This screening covered 6 films that contain molybdenum. Their density of states near the Fermi level and work function were computed with RPBE in PySCF 2.15.1 and are collected in the table. The atomic positions and cell shapes had already been relaxed with PBEsol, not with the method used for these calculations.

| crystal | crystal structure | film | DOS within 0.2 eV of the Fermi level (states/eV per atom) | work function (eV) |
|---|---|---|---|---|
| WMo(010) | Cmmm | 11.1 Å | 0.73 | 4.458 |
| W11Mo2(001) | – | 8 Å, Mo at the surface | 0.80 | 4.077 |
| GaMoAs(100) | I4mm | 4.9 Å | 0.54 | 4.452 |
| MoAs2(100) | I4/mmm | 8.4 Å | 0.77 | 4.270 |
| In2WMoAs2(100) | C2/m | 9.3 Å | 0.74 | 3.970 |
| TaMo2(100) | Fmmm | 7.9 Å | 1.10 | 3.474 |

In this set, a larger work function generally comes with a lower density of states near the Fermi level, although the relation is not strict. The trend has exceptions. WMo(010) has a larger work function than GaMoAs(100) (4.458 eV against 4.452 eV), yet its density of states near the Fermi level, 0.73 states/eV per atom, is higher than that of GaMoAs(100), 0.54 states/eV per atom. WMo(010) has the largest work function in the set, at 4.458 eV, while the smallest work function belongs to TaMo2(100), at 3.474 eV.